# Calculated static permittivity, refractive index, minimum optical phonon frequency and maximum zone-centre phonon frequency without LO shift for crystals that contain antimony

The table below lists static permittivity, refractive index, minimum optical phonon frequency and maximum zone-centre phonon frequency without LO shift for 8 crystals that contain antimony. All values are calculated, using r2SCAN in the unnamed code.

| crystal | static relative permittivity | long-wavelength refractive index | min. optical phonon at Γ (cm⁻¹) | max. phonon at Γ, no LO shift (cm⁻¹) |
|---|---|---|---|---|
| CaSb2O6 (P-31m) | 9 | 1.8 | 142 | 665 |
| NbAl2SbO8 (Cm) | 12 | 1.9 | 121 | 945 |
| NbGa2SbO8 (Cm) | 14 | 2.0 | 104 | 924 |
| Ba2LuSbO6 (Fm-3m) | 20 | 2.0 | 71 | 757 |
| PbSb2O6 (P-31m) | 16 | 2.0 | 74 | 659 |
| CdSbS2Br (C2/m) | 35 | 2.7 | 29 | 325 |
| Al5GaSb6 (Pmm2) | 12 | 3.3 | 47 | 337 |
| TiCoSb (half-Heusler) | 29 | 4.3 | 237 | 261 |

- Crystals with a higher maximum zone-centre phonon frequency without LO shift mostly have a lower refractive index. It's a tendency, not a rule.
- NbGa2SbO8 and CaSb2O6 go against this. NbGa2SbO8 has the higher maximum zone-centre phonon frequency without LO shift of the two (924 cm⁻¹ against 665 cm⁻¹), but its refractive index is higher: 2.0 against 1.8.
- For maximum zone-centre phonon frequency without LO shift, NbAl2SbO8 is at the top with 945 cm⁻¹. TiCoSb is at the bottom with 261 cm⁻¹.
- Group the crystals by whether they contain oxygen. The 5 that do have a mean maximum zone-centre phonon frequency without LO shift of 790 cm⁻¹. The others come to 308 cm⁻¹.